Calculated surface energy and mean nearest-neighbour distance of films with (010) faces

The surface energy and mean nearest-neighbour distance of 7 films with (010) faces follow, all computed in MACE with MACE-MPA-0.

| crystal | crystal structure | film | surface energy (J/m²) | mean nearest-neighbour distance (Å) |
|---|---|---|---|---|
| ZrWSi(010) | Ima2 | 9.4 Å | 2.60 | 2.5544 |
| Ni3Ag2Sn2(010) | Cm | 8.0 Å | 0.93 | 2.5398 |
| Al3CoNi(010) | Imm2 | 7.3 Å | 1.66 | 2.4057 |
| Fe2GeSeS2(010) | Pc | 5.6 Å | 0.92 | 2.2145 |
| CaTi2O5(010) | Pmmn | 11.8 Å | 0.63 | 1.8907 |
| Zn2SiO4(010) | Pbam | 4.7 Å | 0.89 | 1.8340 |
| MgBe3O4(010) | Cm | 7.1 Å | 0.90 | 1.6375 |

The mean nearest-neighbour distance is largest for ZrWSi(010), at 2.5544 Å, and smallest for MgBe3O4(010), at 1.6375 Å. Sorting by mean nearest-neighbour distance roughly sorts by surface energy too: the larger the mean nearest-neighbour distance, the higher the surface energy, on the whole. Exceptions exist, among them CaTi2O5(010) and MgBe3O4(010). The mean nearest-neighbour distance of CaTi2O5(010) is larger (1.8907 Å versus 1.6375 Å), while its surface energy is lower (0.63 J/m² versus 0.90 J/m²). The mean nearest-neighbour distance hardly separates ZrWSi(010) (2.5544 Å) from Ni3Ag2Sn2(010) (2.5398 Å), yet the surface energy does: 2.60 J/m² for the first, 0.93 J/m² for the second.